### Table: maximum atomic spin moment and work function of films that contain chromium

We calculated maximum atomic spin moment and work function for 9 films that contain chromium. The method was PBEsol and the program was SIESTA 5.4.2. The results are collected in the table below. These results rest on structures relaxed with PBE, which is another method than the one used here.

```
crystal	crystal structure	film	max. spin moment of an atom (μB)	work function (eV)
CrTe(11-20)	NiAs type	6.2 Å	4.261	4.3
CrNiTe2(010)	Imm2	17.1 Å	4.026	4.5
Cr3Se4(001)	C2/m	17.2 Å	3.619	4.8
CrAgSe2(11-20)	R3m	3.8 Å	3.297	5.0
CrSb(10-10)	NiAs type	10.4 Å	3.222	4.8
ZrTiCrN3(010)	Imm2	8.8 Å	2.901	3.0
CrMoSiGe(001)	P2_1	9.7 Å	2.012	4.1
Cr3Fe2B5(001)	–	7 Å, Fe at the surface	1.982	4.7
VCrBC(110)	–	8 Å, Cr at the surface	0.032	4.9
```

The work function and the maximum atomic spin moment show no clear relation in this table. Of all the crystals here, CrAgSe2(11-20) has the largest work function, with 5.0 eV. The smallest work function is found for ZrTiCrN3(010), with 3.0 eV.